Electron affinity, band gap and ionisation energy of films with (110) faces

All 15 films with (110) faces in the table were run with PBE0@PBE in GPAW 26.7.0, and the columns give electron affinity, band gap and ionisation energy. Before these runs, all structures were relaxed with r2SCAN.

```
crystal        crystal structure              film  electron affinity (eV)  band gap (eV)  ionisation energy (eV)
RbBr(110)              rock salt            14.9 Å                   1.115            5.6                    6.74
SiO2(110)                  I-42d             7.1 Å                   3.413            6.4                    9.79
Al2InN3(110)              Cmc2_1            14.7 Å                   3.067            3.5                    6.61
ZrGeTe4(110)              Cmc2_1             3.9 Å                   3.010            2.8                    5.82
Si3Sn(110)                  C2/m  11.6 Å, H-capped                   3.089            2.3                    5.42
Na3BrCl2(110)             I4/mmm            11.4 Å                   1.181            6.7                    7.84
GeO2(110)                  I-42d             7.2 Å                   4.849            5.0                    9.87
SiGe(110)            zinc blende   9.8 Å, H-capped                   2.836            2.3                    5.15
SiGeO4(110)               C222_1            10.0 Å                   3.295            6.5                    9.75
H4BrN(110)                 P-43m             5.6 Å                   1.245            5.7                    6.95
LaSO(110)                   Cmce            10.9 Å                   0.969            3.6                    4.60
ZnO(110)             zinc blende             6.4 Å                   4.083            3.8                    7.84
SnC(110)             zinc blende   3.6 Å, H-capped                   1.300            4.6                    5.87
SiC(110)             zinc blende   4.6 Å, H-capped                   1.829            4.4                    6.23
KCl(110)               CsCl type            13.2 Å                   0.691            6.3                    6.96
```

Crystals with a larger band gap mostly have a higher ionisation energy as well, though not in every case. An exception shows up with RbBr(110), whose band gap of 5.6 eV is larger than that of ZnO(110) (3.8 eV). Its ionisation energy, 6.74 eV, is nonetheless lower than the 7.84 eV of ZnO(110). If you take the 3 crystals that contain bromine, their band gap averages 6.0 eV, while the rest come to 4.3 eV.